Crystals of space group P3m1 that contain silicon: density of states near the Fermi level and volume per atom

This table holds density of states near the Fermi level and volume per atom of 9 crystals of space group P3m1 that contain silicon. None of it is measured. I calculated everything with PBEsol in GPAW. I took the mean atomic mass from the formula, not from the calculations. Whether each of these crystals can be made is open. Calculations of this kind do not answer it, and some crystals are purely theoretical.

```
crystal,mean atomic mass (u),DOS within 0.2 eV of the Fermi level (states/eV per atom),volume per atom (Å³)
SiPb,117.64,0.38,24.9
HfSiSnC,84.32,0.57,18.4
Si7C,26.08,0.11,17.5
HfMoSi,100.84,0.53,17.4
NbSiGeC,51.41,0.35,16.1
Si5Ge2C3,32.17,0.22,13.6
HfMo2SiC4,55.81,0.22,12.7
Co3NiSiSn,63.71,1.03,11.9
Ti2SiCN2,27.31,0.20,9.0
```

A higher density of states near the Fermi level tends to go with a higher mean atomic mass, though not in every case. Compare Co3NiSiSn and SiPb. The density of states near the Fermi level of Co3NiSiSn is higher (1.03 states/eV per atom against 0.38 states/eV per atom), but its mean atomic mass, 63.71 u, is lower than that of SiPb, 117.64 u.